**Calculated elastic constant C12, elastic constant C11 and Poisson's ratio of crystals that contain beryllium**

Listed here are 10 crystals that contain beryllium with their elastic constant C12, elastic constant C11 and Poisson's ratio. All values were calculated with LDA in Quantum ESPRESSO.

| crystal | C12 (GPa) | C11 (GPa) | Poisson's ratio |
|---|---|---|---|
| Be2TeSe (I-42d) | 48.9 | 120.74 | 0.225 |
| MgBe2As2 (P-3m1) | 46.1 | 182.07 | 0.254 |
| Be3CdSe3S (R3m) | 49.0 | 131.43 | 0.288 |
| BeCd2Te2Se (P3m1) | 42.1 | 61.01 | 0.374 |
| BeSe (zinc blende) | 57.0 | 138.19 | 0.225 |
| BeHgS2 (R3m) | 46.5 | 100.63 | 0.324 |
| MgBe2N2 (P-3m1) | 76.6 | 476.29 | 0.153 |
| MgBe2P2 (P-3m1) | 49.5 | 211.29 | 0.234 |
| BeH2 (rutile) | 62.8 | 138.64 | 0.189 |
| BeTe (zinc blende) | 43.2 | 107.10 | 0.225 |

Across the table, Poisson's ratio and elastic constant C12 tend to move in opposite directions: where the Poisson's ratio is higher, the elastic constant C12 is mostly lower. This does not hold for Be3CdSe3S and BeTe. The Poisson's ratio of Be3CdSe3S is higher (0.288 against 0.225), while its elastic constant C12 is higher (49.0 GPa against 43.2 GPa). A further exception is found for MgBe2P2 and Be2TeSe: MgBe2P2 has the higher Poisson's ratio (0.234 against 0.225), yet its elastic constant C12 is higher, at 49.5 GPa compared with 48.9 GPa for Be2TeSe. The Poisson's ratio ranges from 0.153 for MgBe2N2 to 0.374 for BeCd2Te2Se. Replacing one element by the next heavier member of its group raises the Poisson's ratio each time: MgBe2N2 0.153, MgBe2P2 0.234, MgBe2As2 0.254.